**Maximum atomic spin moment, change in volume per atom and distance to the site's neighbours of oxygen-doped crystals**

GPAW calculations at the PBEsol level gave the maximum atomic spin moment, change in volume per atom and distance to the site's neighbours of 9 oxygen-doped crystals shown in the table.

```
crystal,crystal structure,defect,max. spin moment of an atom (μB),change in volume (%),mean distance to neighbours (Å)
CaCrF4,I4/mcm,"O-doped, cell of 24 atoms",3.423,-1.883,1.893
VF2,P4_2/mnm,"O-doped, +0.5% biaxial strain in the (001) plane, cell of 24 atoms",2.580,-1.179,1.921
ScCrC2,P6_3/mmc,"O-doped, cell of 32 atoms",0.988,-0.371,2.069
SrF2,fluorite,"O-doped, cell of 24 atoms",0.491,0.514,2.502
Si3N4,P31c,"O-doped, cell of 28 atoms",0.288,0.761,1.810
AlTlF4,I4/mcm,"O-doped, cell of 24 atoms",0.278,0.296,1.863
Si2GeN4,P2_1/m,"O-doped, cell of 28 atoms",0.209,2.018,1.894
Si3Ge3N8,R3,"O-doped, cell of 28 atoms",0.191,1.613,1.886
AlB5N6,R3,"O-doped, cell of 48 atoms",0.137,0.549,1.573
```

The largest maximum atomic spin moment in the table is that of O-doped CaCrF4, 3.423 μB, and the smallest is that of O-doped AlB5N6, 0.137 μB. The change in volume per atom and the maximum atomic spin moment tend to change in opposite directions: crystals with a larger change in volume per atom mostly have a smaller maximum atomic spin moment.

O-doped Si2GeN4 has a larger change in volume per atom than O-doped AlB5N6 (2.018 % against 0.549 %), but its maximum atomic spin moment is larger (0.209 μB against 0.137 μB). Of the crystals in the table, 4 contain nitrogen. Their mean maximum atomic spin moment is 0.206 μB, while that of the others is 1.552 μB.